Crystals that contain tellurium: minimum direct gap and electronic permittivity

Below are minimum direct gap and electronic permittivity for 6 crystals that contain tellurium. The values were computed with r2SCAN, using the unnamed plane-wave code. Unlike the other values, the mean atomic mass is not computed. It is derived from the formula.

| crystal | structure | minimum direct gap (eV) | mean atomic mass (u) | electronic relative permittivity |
|---|---|---|---|---|
| BeTe | zinc blende | 4.04 | 68.3 | 6.9 |
| ZnBeTeSe | Pmm2 | 1.93 | 70.2 | 6.7 |
| MgTe | zinc blende | 3.11 | 76.0 | 5.0 |
| Zn3BeTe4 | P-43m | 2.31 | 89.4 | 7.6 |
| ZnTe | zinc blende | 1.79 | 96.5 | 7.8 |
| ZnTe | wurtzite | 1.83 | 96.5 | 7.6 |

Minimum direct gap and mean atomic mass tend to move in opposite directions: where minimum direct gap is larger, mean atomic mass is mostly lower. MgTe and ZnBeTeSe depart from this. The minimum direct gap of MgTe is larger (3.11 eV against 1.93 eV), but its mean atomic mass is higher (76.0 u against 70.2 u). BeTe has the largest minimum direct gap in the table (4.04 eV), ZnTe (zinc blende) the smallest (1.79 eV).